We consider 11 films with (001) faces. Their mean nearest-neighbour distance and surface energy were calculated at the MACE-MPA-0+D3(BJ) level with MACE 0.3.16 and are listed in the table.

<table>
<tr><th>crystal</th><th>crystal structure</th><th>film</th><th>mean nearest-neighbour distance (Å)</th><th>surface energy (J/m²)</th></tr>
<tr><td>LiBeAs(001)</td><td>P4/nmm</td><td>12.1 Å</td><td>2.420</td><td>0.68</td></tr>
<tr><td>GaBiO3(001)</td><td>C2/m</td><td>13.8 Å</td><td>2.041</td><td>0.70</td></tr>
<tr><td>ZnSnO3(001)</td><td>C2/m</td><td>6.0 Å</td><td>1.960</td><td>0.91</td></tr>
<tr><td>Al2O3(001)</td><td>C2/m</td><td>5.5 Å</td><td>1.757</td><td>1.23</td></tr>
<tr><td>GeN2(001)</td><td>Pa-3</td><td>9.4 Å</td><td>1.635</td><td>1.30</td></tr>
<tr><td>Al2Ga2GeO8(001)</td><td>C2/m</td><td>7.6 Å</td><td>1.824</td><td>1.35</td></tr>
<tr><td>HfSO(001)</td><td>P2_13</td><td>5.6 Å</td><td>2.103</td><td>1.67</td></tr>
<tr><td>YTaO4(001)</td><td>P2_1</td><td>5.4 Å</td><td>2.035</td><td>2.23</td></tr>
<tr><td>GeO2(001)</td><td>rutile</td><td>4.3 Å</td><td>1.808</td><td>2.30</td></tr>
<tr><td>TaAs2(001)</td><td>C2/m</td><td>6.7 Å</td><td>2.578</td><td>2.35</td></tr>
<tr><td>CoSi(001)</td><td>P2_13</td><td>11.0 Å</td><td>2.289</td><td>2.85</td></tr>
</table>

The data give no clear sign that the surface energy depends on the mean nearest-neighbour distance.